Films that contain calcium: mean nearest-neighbour distance and density of states near the Fermi level

The table below lists mean nearest-neighbour distance and density of states near the Fermi level for 18 films that contain calcium, all calculated with PBEsol in GPAW.

| crystal | crystal structure | film | mean nearest-neighbour distance (Å) | DOS within 0.2 eV of the Fermi level (states/eV per atom) |
|---|---|---|---|---|
| Ca2In(010) | Pnma | 10.6 Å | 3.2790 | 0.924 |
| Sr4Ca6N5(11-20) | – | 9 Å, Sr at the surface | 2.3125 | 0.402 |
| SrCaSi4(11-20) | – | 8 Å, Sr at the surface | 2.6148 | 0.349 |
| BaCaSi4(110) | C222_1 | 19.5 Å | 2.6300 | 0.275 |
| CaBi2(001) | Cmcm | 4.5 Å | 3.0639 | 0.837 |
| CaAs(10-10) | P-62m | 11.3 Å | 2.7856 | 0.244 |
| Ba2Ca5(110) | – | 14 Å, Ba at the surface | 3.8023 | 1.547 |
| CaPd2As2(100) | I4/mmm | 4.3 Å | 2.5119 | 0.380 |
| CaZn2Ge2(100) | P4/nmm | 8.5 Å | 2.6168 | 0.312 |
| CaCdPb(10-10) | P-62m | 6.7 Å | 3.0384 | 0.659 |
| CaNi2Ge2(100) | I4/mmm | 8.1 Å | 2.4339 | 0.572 |
| Sr2Ca5(110) | – | 14 Å, Sr at the surface | 3.8202 | 1.438 |
| Ca3Au(010) | Pnma | 14.6 Å | 2.9892 | 0.892 |
| Ba3Ca2Si10(11-20) | – | 10 Å, Ca at the surface | 2.7185 | 0.371 |
| CaN2(100) | I4/mmm | 3.5 Å | 1.6107 | 0.475 |
| CaMgSi(11-20) | – | 9 Å, Mg at the surface | 2.7856 | 0.609 |
| Ca5Ge2C3O5(100) | – | 9 Å, Ge at the surface | 1.7693 | 0.470 |
| Ca2AgGe(010) | Amm2 | 5.8 Å | 2.8527 | 0.687 |

Between CaAs(10-10), at 0.244 states/eV per atom, and Ba2Ca5(110), at 1.547 states/eV per atom, lie all other densities of states near the Fermi level of the table. Crystals with a higher density of states near the Fermi level tend to have a larger mean nearest-neighbour distance as well. CaN2(100) runs against this tendency: its density of states near the Fermi level of 0.475 states/eV per atom is higher than that of CaAs(10-10) (0.244 states/eV per atom), yet its mean nearest-neighbour distance, 1.6107 Å, is smaller than the 2.7856 Å of CaAs(10-10). A further exception is Ca5Ge2C3O5(100): its density of states near the Fermi level of 0.470 states/eV per atom is higher than the 0.275 states/eV per atom of BaCaSi4(110), yet its mean nearest-neighbour distance of 1.7693 Å is smaller than that of BaCaSi4(110) (2.6300 Å).